Results for crystals with the wurtzite structure: band gap and lattice parameter a

This table contains calculated values of band gap and lattice parameter a for 11 crystals with the wurtzite structure. The calculations used rSCAN and were carried out in GPAW.

```
crystal  band gap (eV)  a (Å)
GePb             0.000   4.46
AlSb             1.383   4.35
MgSe             3.304   4.22
HgS              0.000   4.21
LiBr             5.537   4.17
GaAs             0.918   4.00
LiCl             6.574   3.90
MgO              4.229   3.29
GeC              2.721   3.22
SiC              2.677   3.08
WN               0.000   2.90
```

Lattice parameter a ranges from 2.90 Å for WN to 4.46 Å for GePb. From these data, no systematic connection between lattice parameter a and band gap can be stated. A close match in lattice parameter a between MgSe and HgS (4.22 Å, 4.21 Å) is accompanied by a clear difference in band gap (3.304 eV, 0.000 eV).